For 16 crystals that contain aluminium, the effective electron mass and minimum direct gap given here were obtained from calculations with LDA, performed in SIESTA. The atomic positions and cell shapes were taken from earlier relaxations carried out with PBE+D3(BJ).

| crystal | structure | electron mass (mₑ) | minimum direct gap (eV) |
|---|---|---|---|
| Al2BiPO8 | P222 | 0.917 | 1.612 |
| AlB4N5 | Fmm2 | 0.758 | 2.885 |
| Al2AsPO8 | P222 | 0.692 | 3.396 |
| Al2SbPO8 | P222 | 0.690 | 2.836 |
| Al2GaB3N6 | Amm2 | 0.610 | 3.293 |
| Al4Se3S | P3m1 | 0.525 | 2.098 |
| Al2InB3N6 | Amm2 | 0.504 | 1.852 |
| Al2SeS | P-6m2 | 0.493 | 2.267 |
| AlAuCl4 | C2/m | 0.491 | 1.876 |
| Al4TeSe2S | P3m1 | 0.454 | 1.191 |
| ZnAl2SiO6 | P-3m1 | 0.450 | 0.611 |
| ScAlTeSe2 | R3m | 0.416 | 1.397 |
| AlB5As6 | P-6m2 | 0.410 | 0.591 |
| AlB5P6 | P-6m2 | 0.397 | 0.658 |
| AlAuSe2 | Pmn2_1 | 0.255 | 0.345 |
| AlGaIn2Se3S | P3m1 | 0.110 | 0.494 |

Of all the entries, Al2BiPO8 shows the largest effective electron mass (0.917 mₑ), while AlGaIn2Se3S shows the smallest effective electron mass (0.110 mₑ). The table shows a tendency for the effective electron mass to increase along with the minimum direct gap, such that crystals with a larger minimum direct gap mostly have a larger effective electron mass. A counterexample is provided by Al2GaB3N6 and Al2BiPO8. With a minimum direct gap of 3.293 eV, Al2GaB3N6 exceeds the 1.612 eV of Al2BiPO8 in this respect, yet its effective electron mass is smaller: 0.610 mₑ, as opposed to 0.917 mₑ for Al2BiPO8. Taken as a group, the 4 crystals that contain oxygen reach a mean effective electron mass of 0.687 mₑ. The mean for the rest of the table is 0.452 mₑ. For the crystals Al2AsPO8 0.692 mₑ, Al2SbPO8 0.690 mₑ, Al2BiPO8 0.917 mₑ, related by substitution of one element down a group of the periodic table, the effective electron mass follows no monotonic course.